## Calculated effective electron mass, minimum direct gap and mean nearest-neighbour distance of crystals that contain tin

Calculations with r2SCAN in VASP 6.6.1 gave the effective electron mass, minimum direct gap and mean nearest-neighbour distance shown below for 12 crystals that contain tin. Mean atomic mass is derived from the formula, not from the calculations.

| crystal | structure | electron mass (mₑ) | minimum direct gap (eV) | mean atomic mass (u) | mean nearest-neighbour distance (Å) |
|---|---|---|---|---|---|
| BaSrHfSnO6 | F-43m | 0.37 | 4.86 | 61.8 | 2.23 |
| Sr3Hf2SnO9 | P4/mmm | 0.44 | 4.13 | 58.8 | 2.21 |
| Sr2SnO4 | I4/mmm | 0.36 | 3.91 | 51.1 | 2.15 |
| SnPbCl2F2 | P4mm | 0.45 | 3.53 | 72.5 | 2.67 |
| CdSiGeSnO7 | P1 | 0.32 | 3.23 | 40.3 | 1.76 |
| MgSnO3 | R32 | 0.29 | 3.13 | 38.2 | 2.04 |
| TaInSn2O6 | Fm-3m | 0.28 | 2.30 | 62.9 | 2.17 |
| ZrHfSn2O6 | Pmm2 | 0.33 | 2.28 | 60.3 | 2.09 |
| Zr2SnPbO6 | Pmm2 | 0.36 | 2.02 | 60.4 | 2.12 |
| MgZn2SnO4 | C2/m | 0.66 | 1.61 | 42.2 | 2.12 |
| ZnHgSnTe3 | Cm | 0.38 | 1.27 | 127.9 | 2.74 |
| Cd4SiSnO8 | F-43m | 0.23 | 1.15 | 51.7 | 1.94 |

As a rule, the mean atomic mass is higher for the crystals whose mean nearest-neighbour distance is larger. One exception is Sr2SnO4 against ZrHfSn2O6: Sr2SnO4 has the larger mean nearest-neighbour distance (2.15 Å against 2.09 Å), yet its mean atomic mass is lower (51.1 u against 60.3 u). Of all entries, ZnHgSnTe3 has the largest mean nearest-neighbour distance (2.74 Å). The smallest belongs to CdSiGeSnO7 (1.76 Å).